The table lists 6 point defects in crystals that contain indium with their defect formation energy, outward shift of the neighbours and maximum gap near the Fermi level. All values were calculated with PBEsol in VASP.

```
crystal     crystal structure                                               defect  defect formation energy (eV)  mean outward shift of neighbours (Å)  max. gap near the Fermi level (eV)
Al5InN6                  P3m1                  Al-on-In antisite, cell of 48 atoms                          -3.8                                -0.189                               2.054
MgAlInO4                 Imma                  Al-on-In antisite, cell of 28 atoms                          -4.0                                -0.188                               2.798
In4AsP3                  Amm2                   P-on-As antisite, cell of 32 atoms                          -0.1                                -0.061                               0.314
AlGaIn2O6                  Cm  O vacancy (next to 2 Al and 1 In), cell of 29 atoms                           3.6                                -0.008                               1.304
Al2Ga3InN6                 Cm           Al vacancy (site 2 of 2), cell of 35 atoms                           9.3                                 0.244                               1.159
Ga2InN3                 I-4m2                         Ga vacancy, cell of 29 atoms                           7.4                                 0.273                               0.399
```

The Al vacancy in Al2Ga3InN6 has the highest defect formation energy in the table, 9.3 eV. The Al-on-In antisite in MgAlInO4 has the lowest, -4.0 eV. Crystals with a larger outward shift of the neighbours mostly have a higher defect formation energy as well. The Al-on-In antisite in MgAlInO4 and the Al-on-In antisite in Al5InN6 break the tendency. With -0.188 Å, the Al-on-In antisite in MgAlInO4 has a larger outward shift of the neighbours than the Al-on-In antisite in Al5InN6, which has -0.189 Å. Yet the defect formation energy of the Al-on-In antisite in MgAlInO4, -4.0 eV, is lower than that of the Al-on-In antisite in Al5InN6, -3.8 eV. The mean defect formation energy is 6.8 eV for the 3 crystals that contain gallium, and -2.6 eV for the others. The defects carry no charge. Their energies refer to the pure elements as the source and sink of atoms.